Calculated defect formation energy, outward shift of the neighbours and maximum shift of a host atom for 7 point defects in crystals that contain arsenic follow. Method: PBE, program: VASP 6.6.1.

```
crystal      crystal structure                                             defect  defect formation energy (eV)  mean outward shift of neighbours (Å)  max. shift of a host atom (Å)
Al2Ga3As3P2                R3m  Ga-on-P antisite (next to 4 Al), cell of 30 atoms                         3.116                                   0.1                           0.10
GaIn3Sb2As2                R3m                       Ga vacancy, cell of 31 atoms                         2.233                                  -0.3                           0.41
Ga6Sb2As3P                P3m1         As vacancy (site 1 of 3), cell of 35 atoms                         2.172                                  -0.6                           2.50
In2SbAs                   P3m1                Sb-on-As antisite, cell of 36 atoms                         0.187                                   0.1                           0.14
AlBAs2                   P-4m2                As-on-Al antisite, cell of 32 atoms                         2.279                                   0.1                           0.14
BAs                zinc blende                 B-on-As antisite, cell of 54 atoms                         2.384                                  -0.2                           0.25
Ti2GaAs3                 P-6m2                       Ga vacancy, cell of 23 atoms                         0.243                                   0.0                           0.07
```

A larger outward shift of the neighbours generally goes with a smaller maximum shift of a host atom, though not in every case. An exception: the Sb-on-As antisite in In2SbAs has a larger outward shift of the neighbours than the Ga vacancy in Ti2GaAs3 (0.1 Å, 0.0 Å), while its maximum shift of a host atom of 0.14 Å is larger than the 0.07 Å of the Ga vacancy in Ti2GaAs3. The defects are treated as neutral, with energies for atom exchange against the pure elements.